The table below lists the formation energy, density of states near the Fermi level, density and volume per atom of 8 crystals of space group P4/mmm, calculated with SCAN in VASP 6.6.1.

<table>
<tr><th>crystal</th><th>formation energy (eV/atom)</th><th>DOS within 0.2 eV of the Fermi level (states/eV per atom)</th><th>density (g/cm³)</th><th>volume per atom (Å³)</th></tr>
<tr><td>GaTlBi2</td><td>0.1582</td><td>0.4</td><td>9.97</td><td>28.8</td></tr>
<tr><td>TiAl</td><td>-0.4481</td><td>0.8</td><td>3.87</td><td>16.0</td></tr>
<tr><td>TaNbC2</td><td>-0.6389</td><td>0.3</td><td>11.16</td><td>11.1</td></tr>
<tr><td>SiH2S</td><td>0.1533</td><td>0.2</td><td>2.13</td><td>12.1</td></tr>
<tr><td>GaInS2</td><td>-0.4392</td><td>0.3</td><td>5.13</td><td>20.1</td></tr>
<tr><td>SrAuO2</td><td>-1.6590</td><td>0.1</td><td>8.74</td><td>15.0</td></tr>
<tr><td>ZnAgH2</td><td>0.5017</td><td>0.2</td><td>6.42</td><td>11.3</td></tr>
<tr><td>NbAl5Co4</td><td>-0.6168</td><td>0.5</td><td>6.32</td><td>12.2</td></tr>
</table>

Of all the crystals here, TaNbC2 has the highest density (11.16 g/cm³), while SiH2S has the lowest (2.13 g/cm³). I don't see a clear connection between the formation energy and the density in these results.